**Volume per atom, effective hole mass and minimum direct gap, crystals of three elements**

Calculated volume per atom, effective hole mass and minimum direct gap of 9 crystals of three elements. Method PBE+D3(BJ), program GPAW 26.7.0.

\begin{tabular}{lrrr}
\hline
crystal & volume per atom (Å³) & hole mass (mₑ) & minimum direct gap (eV) \\
\hline
Al2AsP (P-4m2) & 21.5 & 0.3 & 1.44 \\
Ga6SeS5 (Cm) & 22.3 & 0.3 & 1.30 \\
W3MoSe8 (P-6m2) & 19.8 & 0.9 & 1.27 \\
W2Se3S (Pmn2\_1) & 19.2 & 0.8 & 1.14 \\
SnPBr (P3m1) & 26.2 & 0.5 & 1.12 \\
Hf3SnS8 (P2/m) & 22.0 & 0.6 & 1.10 \\
ZrTiI8 (C2) & 37.6 & 0.6 & 1.06 \\
Na2Cd3Se4 (P-43m) & 27.7 & 0.3 & 1.02 \\
NbBiBr8 (C2/m) & 32.2 & 0.5 & 0.40 \\
\hline
\end{tabular}

- Minimum direct gap ranges from 0.40 eV for NbBiBr8 to 1.44 eV for Al2AsP.
- Mostly, a crystal with a larger volume per atom has a smaller minimum direct gap.
- An exception is Al2AsP: its volume per atom is larger than that of W2Se3S (21.5 Å³ against 19.2 Å³), yet its minimum direct gap is larger (1.44 eV against 1.14 eV).